Worked example: density, mean nearest-neighbour distance, Young's modulus and bulk modulus of crystals of space group P-62m

A table of 6 crystals of space group P-62m is given below, with the density, mean nearest-neighbour distance, Young's modulus and bulk modulus of each. These quantities were computed with PBE, and VASP was used for the calculations.

```
crystal,density (g/cm³),mean nearest-neighbour distance (Å),Young's modulus (GPa),bulk modulus (GPa)
Li5Zn,1.593,2.8267,23,19.9
Sc3CuSe2S3,2.809,2.3707,10,45.0
Mg6Te3Se2S,4.272,2.7908,61,53.7
ZrRuC,8.873,2.3844,316,247.6
TaP,9.747,2.4387,150,160.1
Zr2HfTa3N6,12.096,2.2286,421,290.3
```

The mean nearest-neighbour distance ranges from 2.2286 Å for Zr2HfTa3N6 to 2.8267 Å for Li5Zn. As a rule, crystals with a larger mean nearest-neighbour distance are seen to have a lower bulk modulus, although there are exceptions. Not all crystals follow the trend, as TaP and Sc3CuSe2S3 show. The mean nearest-neighbour distance is larger for TaP (2.4387 Å versus 2.3707 Å), but the bulk modulus of TaP, 160.1 GPa, is higher than that of Sc3CuSe2S3, 45.0 GPa. If Sc3CuSe2S3 is compared with ZrRuC, almost equal values of mean nearest-neighbour distance are found, 2.3707 Å and 2.3844 Å. The bulk modulus is clearly different, though: 45.0 GPa and 247.6 GPa.